## Mean nearest-neighbour distance, maximum zone-centre phonon frequency without LO shift and Young's modulus in crystals that contain zirconium

The table holds the mean nearest-neighbour distance, maximum zone-centre phonon frequency without LO shift and Young's modulus of 17 crystals that contain zirconium. All values are my own calculations with SevenNet-0, run in SevenNet. Whether all of these crystals can be made is not something these calculations show. Some of them have only been proposed on paper.

| crystal | mean nearest-neighbour distance (Å) | max. phonon at Γ, no LO shift (cm⁻¹) | Young's modulus (GPa) |
|---|---|---|---|
| Zr6CN5 (C2/m) | 2.304 | 539.1 | 284.77 |
| Ba4ZrSn3O12 (Im-3m) | 2.270 | 725.6 | 209.74 |
| Ba3Zr2TaO9 (P4/mmm) | 2.264 | 580.3 | 206.71 |
| ZrTi2NbO8 (Imm2) | 1.986 | 647.4 | 201.38 |
| Ba3ZrNb2O9 (Cmmm) | 2.245 | 590.1 | 190.56 |
| ZrTiSi2 (Pmc2_1) | 2.539 | 390.3 | 171.72 |
| Ca2ZrRuO6 (C2/m) | 2.091 | 721.2 | 158.12 |
| ZrTaC (R3m) | 2.229 | 563.7 | 143.85 |
| Zr4CN (P2/c) | 2.273 | 579.1 | 133.23 |
| ZrAl8Co4 (I4/mmm) | 2.522 | 373.2 | 127.00 |
| ZrNbO4 (P-4m2) | 2.063 | 534.6 | 123.53 |
| LiZr2BiO6 (R3) | 2.116 | 727.8 | 111.92 |
| Zr3Ga2Cu4 (P-62m) | 2.555 | 207.7 | 95.70 |
| SrZrC4 (C2/m) | 1.688 | 1669.2 | 80.79 |
| Zr6CuAu2 (C2/m) | 2.964 | 193.1 | 54.73 |
| ZrTaW2 (P2/m) | 2.770 | 201.6 | 49.66 |
| Zr6Ga2Pt (P-62m) | 2.833 | 188.4 | 23.30 |

Zr6CuAu2 has the largest mean nearest-neighbour distance in the table, 2.964 Å, and SrZrC4 the smallest, 1.688 Å. Where the maximum zone-centre phonon frequency without LO shift is higher, the mean nearest-neighbour distance tends to be smaller, with some exceptions. An exception I find is Ba4ZrSn3O12, whose maximum zone-centre phonon frequency without LO shift (725.6 cm⁻¹) is higher than that of ZrNbO4 (534.6 cm⁻¹) while its mean nearest-neighbour distance (2.270 Å) is larger than that of ZrNbO4 (2.063 Å). LiZr2BiO6 and ZrTi2NbO8 are another exception: LiZr2BiO6 has the higher maximum zone-centre phonon frequency without LO shift (727.8 cm⁻¹ against 647.4 cm⁻¹), yet its mean nearest-neighbour distance is larger (2.116 Å against 1.986 Å).